# Table of elastic constant C33 and longitudinal speed of sound for crystals of three elements

The table holds calculated elastic constant C33 and longitudinal speed of sound. It covers 18 crystals of three elements. The method is SevenNet-0, and the program is SevenNet.

```
crystal,C33 (GPa),longitudinal speed of sound (km/s)
TaNbC2 (P-6m2),610.48,6.23
Fe2Rh2N (P4/mmm),520.78,5.96
TaNb5N6 (P-6m2),476.83,6.79
TaNbN2 (P3m1),456.80,5.40
Zr3NbO8 (R-3m),299.69,7.40
Al4Ni3Ag (P4/mmm),195.24,5.53
CoNi4Si10 (R-3m),192.32,6.08
LuPtBi (P4_2/mmc),146.20,3.10
LiBiO3 (R-3c),129.59,4.92
CdGeSe2 (P4/mmm),122.11,4.06
Zn4TeSe3 (P3m1),92.48,3.85
Zn2TeS (P3m1),89.26,3.78
VMnBi2 (P-3m1),82.52,2.96
Zn3Se2S (I-4m2),80.90,4.47
Li3SbO4 (I4/mmm),77.71,6.17
KYF4 (R-3m),77.21,5.02
Sr2SbF (P4/mmm),60.74,3.60
TiTl2F6 (P-3m1),32.44,2.37
```

Crystals with a higher elastic constant C33 mostly have a higher longitudinal speed of sound as well. Compare LuPtBi with Li3SbO4. The elastic constant C33 of LuPtBi, 146.20 GPa, is higher than the 77.71 GPa of Li3SbO4. The longitudinal speed of sound of LuPtBi, 3.10 km/s, is lower than the 6.17 km/s of Li3SbO4. This goes against the tendency. The longitudinal speed of sound ranges from 2.37 km/s for TiTl2F6 to 7.40 km/s for Zr3NbO8.